Summary of calculated density of states near the Fermi level and defect formation energy in point defects in crystals that contain sulfur

Here we summarize PBEsol calculations in VASP 6.6.1 of the density of states near the Fermi level and defect formation energy for 13 point defects in crystals that contain sulfur.

```
crystal      crystal structure                                                                       defect  DOS within 0.4 eV of the Fermi level (states/eV per atom)  defect formation energy (eV)
KCu4S3                  P4/mmm                                             H interstitial, cell of 33 atoms                                                      0.400                         0.486
YPbPS                   P4/mmm                                             S interstitial, cell of 33 atoms                                                      0.085                         1.003
ZnCuS2                    P3m1  Cu-on-Zn antisite, +2% biaxial strain in the (0001) plane, cell of 36 atoms                                                      0.565                         1.295
Cd2SeS                  P4/mmm                                                  S vacancy, cell of 31 atoms                                                      0.116                         1.627
WS3                       Imma                                    S vacancy (3-fold site), cell of 31 atoms                                                      0.510                         1.939
Cr2CuS4                 spinel                                          Cu-on-Cr antisite, cell of 28 atoms                                                      0.465                         2.030
Cr2FeS4                 spinel                                                 Cr vacancy, cell of 27 atoms                                                      0.542                         2.410
Nb4VS8                P6_3/mmc                                             S interstitial, cell of 27 atoms                                                      0.268                         2.484
Co3Sn2S2                  R-3m                                                  S vacancy, cell of 27 atoms                                                      0.605                         2.637
CoNi2S4                 spinel                                             C interstitial, cell of 29 atoms                                                      0.567                         3.054
Ti6SeS5                  P-6m2                                    S vacancy (site 1 of 3), cell of 35 atoms                                                      0.661                         4.349
LiTi2S4                 spinel                                                 Ti vacancy, cell of 27 atoms                                                      0.137                         4.394
Hf3Te2Se2S2                  –             Hf vacancy (next to 1 S, 3 Se and 2 Te), sheet, cell of 26 atoms                                                      0.259                         5.666
```

We see no clear trend linking the defect formation energy to the density of states near the Fermi level in this set. The crystals the S vacancy in Ti6SeS5 and the Ti vacancy in LiTi2S4 have nearly the same defect formation energy, 4.349 eV and 4.394 eV, but clearly different values of density of states near the Fermi level, 0.661 states/eV per atom and 0.137 states/eV per atom.